Using PBE in the unnamed code, we calculated the volume per atom and maximum atomic spin moment of 6 crystals of space group Fmmm that contain cobalt, and the results are listed below.

```
crystal      volume per atom (Å³)  max. spin moment of an atom (μB)
MnFe4Co6Ni5                 11.23                             2.717
CoNi3Au2Sn2                 14.90                             0.735
Co3NiAu2Sn2                 14.76                             0.574
Fe5Co2                      11.50                             2.648
Co                          11.04                             1.498
FeCo7Ni8                    10.96                             2.756
```

The table spans maximum atomic spin moment values from 0.574 μB for Co3NiAu2Sn2 up to 2.756 μB for FeCo7Ni8. There is a general tendency for the volume per atom to be smaller in crystals whose maximum atomic spin moment is larger.

Counterexample: MnFe4Co6Ni5, maximum atomic spin moment 2.717 μB, volume per atom 11.23 Å³, against Co, maximum atomic spin moment 1.498 μB, volume per atom 11.04 Å³. The maximum atomic spin moment is larger for MnFe4Co6Ni5, the volume per atom larger. A mean maximum atomic spin moment of 2.707 μB applies to the 3 crystals that contain iron, against 0.936 μB for all other entries.